### Results for crystals that contain nitrogen: densities of states at the Fermi level

We calculated the densities of states at the Fermi level of 11 crystals that contain nitrogen with WC in Elk and give the results in the table. These values rest on structures relaxed earlier with PBE. The mean atomic mass is not a calculated result. It follows directly from the formula.

\begin{tabular}{lrrr}
\hline
crystal & structure & DOS at the Fermi level (states/eV per atom) & mean atomic mass (u) \\
\hline
VN & rock salt & 0.922 & 32.5 \\
Ga2PN & P3m1 & 0.108 & 46.1 \\
ZrN & rock salt & 0.339 & 52.6 \\
NbN & WC type & 0.113 & 53.5 \\
TaCr2MoCN3 & P3m1 & 0.381 & 54.4 \\
MoN & WC type & 0.548 & 55.0 \\
InN & rock salt & 0.014 & 64.4 \\
TaW2MoCN3 & P3m1 & 0.310 & 87.3 \\
TaN & rock salt & 0.429 & 97.5 \\
TaN & WC type & 0.034 & 97.5 \\
WN & WC type & 0.512 & 98.9 \\
\hline
\end{tabular}

The density of states at the Fermi level is highest for VN (0.922 states/eV per atom) and lowest for InN (0.014 states/eV per atom). Knowing the density of states at the Fermi level of a crystal in this set says little about its mean atomic mass.